For 12 crystals of three elements, we calculate the effective electron mass, minimum direct gap and effective hole mass with PBEsol, running the calculations in SIESTA 5.4.2, and collect the results in the table below. Before these calculations, r2SCAN relaxes the crystal structures. The mean atomic mass is simple arithmetic on the formula, not an output of the calculations.

```
crystal            electron mass (mₑ)  mean atomic mass (u)  minimum direct gap (eV)  hole mass (mₑ)
GaAl3N4 (Cm)                     0.28                    26                    3.589            0.60
Sc3AlN4 (Pm)                     0.55                    27                    1.584            0.39
Mg8Te7Se (Pmm2)                  0.18                    73                    2.256            0.43
YGaO3 (Pnma)                     0.47                    41                    3.894            1.13
LuScO3 (R3m)                     0.90                    54                    3.312            0.89
Al3InN4 (Cm)                     0.27                    31                    2.556            0.61
Cd8Te7Se (Pmm2)                  0.05                   117                    0.548            0.13
Zn8Te7Se (Pmm2)                  0.09                    93                    1.132            0.22
NaTaO3 (Pnma)                    1.39                    50                    2.154            2.07
Y4InN5 (R-3m)                    0.30                    54                    1.130            0.45
AlIn3N4 (Pm)                     0.08                    53                    0.442            0.20
ScInN2 (I4_1/amd)                0.19                    47                    1.622            0.55
```

The effective electron mass ranges from 0.05 mₑ for Cd8Te7Se up to 1.39 mₑ for NaTaO3. Where the effective hole mass is larger, the effective electron mass tends to be larger too.

The trend does not hold for Al3InN4 and Sc3AlN4. The effective hole mass of Al3InN4 (0.61 mₑ) exceeds that of Sc3AlN4 (0.39 mₑ), while the effective electron mass of Al3InN4 (0.27 mₑ) is smaller than the 0.55 mₑ of Sc3AlN4. The 3 crystals that contain oxygen have a mean effective electron mass of 0.92 mₑ, while the others average 0.22 mₑ.